# Point defects in crystals that contain gallium and their calculated change in volume per atom and distance to the site's neighbours

Calculated values of the change in volume per atom and distance to the site's neighbours are reported for 13 point defects in crystals that contain gallium. All calculations were performed with GPAW 26.7.0 at the PBE+D3(BJ) level.

| crystal | crystal structure | defect | change in volume (%) | mean distance to neighbours (Å) |
|---|---|---|---|---|
| Ga4TeSe3 | P3m1 | I-doped, +2.4% biaxial strain in the (0001) plane, cell of 32 atoms | 1.4 | 2.833 |
| GaInTe2 | P-6m2 | 25% Pb | 0.6 | 3.052 |
| Ga8Te4Se3S | P3m1 | 3.12% Zn | -0.6 | 2.561 |
| GaTe | P-6m2 | Zn-doped, cell of 32 atoms | -1.3 | 2.574 |
| Ga3InTe2Se2 | P3m1 | 8.33% Si | -0.5 | 2.565 |
| Ga2In2TeSe3 | P3m1 | 12.5% Ge, −3% biaxial strain in the (0001) plane | 0.1 | 2.600 |
| Ga2Tl2TeSe3 | P3m1 | 12.5% Mg | -1.5 | 2.723 |
| Ga4SeS3 | P3m1 | C-doped, cell of 32 atoms | -2.4 | 1.977 |
| GaIn3Se4 | P3m1 | Zn-doped, cell of 32 atoms | -0.9 | 2.525 |
| AlGaSeS | P3m1 | Zn-doped, cell of 32 atoms | -1.3 | 2.366 |
| GaInSeS | P-6m2 | Mg-doped, cell of 32 atoms | -1.3 | 2.585 |
| GaTlTeSe | P-6m2 | Sn-doped, cell of 32 atoms | 1.2 | 2.801 |
| GaIn3Se2S2 | P3m1 | Pb-doped, −3% biaxial strain in the (0001) plane, cell of 32 atoms | 0.0 | 3.033 |

With 1.4 %, the change in volume per atom of I-doped Ga4TeSe3 is the largest in the set. The smallest change in volume per atom, -2.4 %, is calculated for C-doped Ga4SeS3. As a general tendency, crystals whose change in volume per atom is larger also have a larger distance to the site's neighbours. One counterexample is found in Ga8Te4Se3S with 3.12% Zn, whose change in volume per atom is larger than that of Ga2Tl2TeSe3 with 12.5% Mg (-0.6 % against -1.5 %) while its distance to the site's neighbours is smaller (2.561 Å against 2.723 Å). For the 8 crystals that contain tellurium, the change in volume per atom averages -0.1 %, against -1.2 % for all other entries.